## Crystals of space group P-3m1: Debye temperature, Poisson's ratio and shear modulus

The table lists Debye temperature, Poisson's ratio and shear modulus for 9 crystals of space group P-3m1. All values were calculated with PET-OMAD-S in UPET 0.3.1.

```json
[
  {"crystal": "Ca3Cd2Hg", "elastic Debye temperature (K)": 209.9, "Poisson's ratio": 0.268, "shear modulus (GPa)": 20.39},
  {"crystal": "Sn3TeSe2", "elastic Debye temperature (K)": 208.2, "Poisson's ratio": 0.286, "shear modulus (GPa)": 23.05},
  {"crystal": "In3Pd2", "elastic Debye temperature (K)": 244.9, "Poisson's ratio": 0.338, "shear modulus (GPa)": 36.84},
  {"crystal": "Sc3Rh2Ru", "elastic Debye temperature (K)": 384.2, "Poisson's ratio": 0.301, "shear modulus (GPa)": 64.74},
  {"crystal": "Ta4W5", "elastic Debye temperature (K)": 269.4, "Poisson's ratio": 0.353, "shear modulus (GPa)": 77.14},
  {"crystal": "Ta2Nb2BC", "elastic Debye temperature (K)": 370.2, "Poisson's ratio": 0.320, "shear modulus (GPa)": 80.66},
  {"crystal": "Ti3Ru2Os", "elastic Debye temperature (K)": 441.4, "Poisson's ratio": 0.285, "shear modulus (GPa)": 108.34},
  {"crystal": "YGa5N6", "elastic Debye temperature (K)": 603.8, "Poisson's ratio": 0.264, "shear modulus (GPa)": 110.58},
  {"crystal": "HfTi2N3", "elastic Debye temperature (K)": 645.1, "Poisson's ratio": 0.247, "shear modulus (GPa)": 154.72}
]
```

Crystals with a higher shear modulus mostly have a higher Debye temperature as well. Sn3TeSe2 and Ca3Cd2Hg break the trend. The shear modulus is higher for Sn3TeSe2 (23.05 GPa) than for Ca3Cd2Hg (20.39 GPa). The Debye temperature is lower for Sn3TeSe2 (208.2 K) than for Ca3Cd2Hg (209.9 K).